What follows is a table of 8 crystals that contain lead with their density and band gap. None of the values is measured. All were calculated at the PBE level using VASP.

```
crystal              density (g/cm³)  band gap (eV)
Rb6PbO5 (I4mm)                 4.933           1.15
RhPb (NiAs type)              12.106           0.00
CsTlPb2Br6 (Pmn2_1)            5.280           2.79
Cu2PbAsP (P4mm)                6.836           0.00
Al4InPb (P2/m)                 5.472           0.00
Zn5PbSe6 (P3m1)                5.404           0.71
SiGe3Pb2 (P3m1)                6.234           0.00
NbSnPb2O6 (Pmm2)               7.310           0.00
```

There is an inverse tendency here: a higher density usually comes with a smaller band gap. CsTlPb2Br6 does not fit this tendency: its density is higher than that of Rb6PbO5 (5.280 g/cm³ against 4.933 g/cm³), yet its band gap is larger (2.79 eV against 1.15 eV). No crystal in the table exceeds RhPb in density, which reaches 12.106 g/cm³ there, and none falls below Rb6PbO5, at 4.933 g/cm³.

With PBE, the volumes usually come out slightly too large, and the densities correspondingly slightly too low.